### Crystals of two elements: maximum zone-centre phonon frequency without LO shift, mean nearest-neighbour distance and density

I run SevenNet-0 calculations in SevenNet for 13 crystals of two elements, and the table shows the resulting maximum zone-centre phonon frequency without LO shift, mean nearest-neighbour distance and density. I include the mean atomic mass for comparison, but it comes straight from the formula, not from the calculations.

| crystal | max. phonon at Γ, no LO shift (cm⁻¹) | mean nearest-neighbour distance (Å) | mean atomic mass (u) | density (g/cm³) |
|---|---|---|---|---|
| TiRe7 (P2/m) | 256 | 2.6677 | 169 | 18.6 |
| CuMo3 (R-3m) | 258 | 2.6668 | 88 | 9.8 |
| Pd2Si (P6_3/mmc) | 264 | 2.5586 | 80 | 9.2 |
| Si7Sn (P-4m2) | 420 | 2.3918 | 39 | 3.0 |
| TiPt2 (Cmmm) | 229 | 2.7138 | 146 | 15.5 |
| Ge11Sn (P3m1) | 205 | 2.5097 | 76 | 5.1 |
| MgRh (CsCl type) | 229 | 2.7093 | 64 | 6.9 |
| Mg2Sb (antifluorite) | 198 | 2.9799 | 57 | 3.5 |
| CaTe3 (P4/mmm) | 150 | 3.1714 | 106 | 5.4 |
| Ta3Cu5 (P-6m2) | 272 | 2.4602 | 108 | 12.2 |
| TaAl3 (I4/mmm) | 310 | 2.7229 | 65 | 6.8 |
| PtRu5 (Pmmn) | 235 | 2.6173 | 117 | 13.5 |
| AlRh (CsCl type) | 235 | 2.6018 | 65 | 8.0 |

The density ranges from 3.0 g/cm³ for Si7Sn up to 18.6 g/cm³ for TiRe7. Crystals with a higher density mostly have a higher mean atomic mass as well, though not without exception. Against this tendency, MgRh has a higher density than Ge11Sn (6.9 g/cm³ against 5.1 g/cm³) and yet a lower mean atomic mass (64 u against 76 u). The lower density of Ge11Sn comes from the room its atoms take up. They occupy 24.85 Å³ each, while those of MgRh occupy 15.31 Å³, and this more than offsets the heavier atoms of Ge11Sn. AlRh and CaTe3 break the trend too: AlRh has the higher density (8.0 g/cm³ against 5.4 g/cm³), yet its mean atomic mass of 65 u is lower than the 106 u of CaTe3. Although CaTe3 has heavier atoms than AlRh, it is the less dense of the two. Its volume per atom is 32.68 Å³ compared with 13.56 Å³, and that outweighs the extra mass.